### Computed values for crystals of three elements: maximum zone-centre phonon frequency without LO shift and mean nearest-neighbour distance

For 17 crystals of three elements we have calculated the maximum zone-centre phonon frequency without LO shift and mean nearest-neighbour distance with PET-MAD-S 1.6, using UPET 0.3.1, and the results are collected in the following table.

```
crystal      structure  max. phonon at Γ, no LO shift (cm⁻¹)  mean nearest-neighbour distance (Å)
LiAlH4          I4_1/a                                1802.9                               1.7022
Nb2MoO8           Cmm2                                 884.0                               1.8342
GaIn5N6           Amm2                                 651.2                               2.1069
Ti4CN3            C2/m                                 638.5                               2.1151
In3B5As8            Pm                                 799.5                               2.1260
Ti3Nb2N5          R-3m                                 572.0                               2.1449
Ta3NbC2           C2/m                                 673.6                               2.1921
PtIrGe2         Pmc2_1                                 248.0                               2.4727
Hf3W4Si5            Cm                                 442.2                               2.5257
NbMo3As4            Pm                                 276.9                               2.5348
GaSbAs2          P-4m2                                 211.6                               2.5701
CsAu2Cl3          Cmcm                                 273.5                               2.6813
MgZnSe2           R-3m                                 275.6                               2.6865
LiMgHg    half-Heusler                                 378.2                               2.7298
Ca2AsCl           P3m1                                 244.0                               2.8317
Y2BiP3           P-6m2                                 295.6                               2.8673
KAl2Ga           F-43m                                 232.8                               3.0480
```

A higher maximum zone-centre phonon frequency without LO shift mostly goes together with a smaller mean nearest-neighbour distance in this table, although some crystals depart from this. LiMgHg is an exception: its maximum zone-centre phonon frequency without LO shift is higher than that of PtIrGe2 (378.2 cm⁻¹ against 248.0 cm⁻¹), yet its mean nearest-neighbour distance is larger, 2.7298 Å against 2.4727 Å. The maximum zone-centre phonon frequency without LO shift spans a range from 211.6 cm⁻¹ for GaSbAs2 up to 1802.9 cm⁻¹ for LiAlH4.